The electron affinity and minimum direct gap given here for 12 films that contain oxygen are results of SCAN calculations carried out with VASP 6.6.1. The calculations were based on structures previously relaxed with PBEsol.

| crystal | crystal structure | film | electron affinity (eV) | minimum direct gap (eV) |
|---|---|---|---|---|
| Ga2CuAgO4(11-20) | P-6m2 | 7.5 Å | 4.17 | 0.602 |
| Pt3S2O(101) | – | 9 Å, O at the surface | 4.92 | 0.622 |
| Cd2SnO4(010) | – | 10 Å, Cd at the surface | 5.10 | 1.057 |
| SnO2(110) | rutile | 6.7 Å | 6.61 | 1.544 |
| GeSnO4(010) | P2_1/c | 9.3 Å | 6.33 | 2.221 |
| HfO2(010) | P2_1/c | 10.3 Å | 1.61 | 2.225 |
| BaBiBrO2(100) | I4mm | 8.1 Å | 2.77 | 2.284 |
| ScAl3O6(0001) | – | 9 Å, Sc at the surface | 0.78 | 2.378 |
| Al3InO6(0001) | – | 9 Å, In at the surface | 2.28 | 2.392 |
| SiO2(100) | P4_12_12 | 10.0 Å | 5.11 | 2.697 |
| LaGaO3(100) | – | 8 Å, O at the surface | 3.13 | 3.169 |
| GaPO4(100) | I-4 | 4.9 Å | 5.09 | 3.528 |

An electron affinity of 6.61 eV is calculated for SnO2(110), the largest value in the table. The smallest, 0.78 eV, belongs to ScAl3O6(0001). No clear relation between the electron affinity and the minimum direct gap is seen in this table. The mean electron affinity is 6.01 eV for the 3 crystals that contain tin and 3.32 eV for all others in the table. The electron affinity of Cd2SnO4(010) (5.10 eV) is close to that of SiO2(100) (5.11 eV), while the minimum direct gap differs markedly: 1.057 eV against 2.697 eV.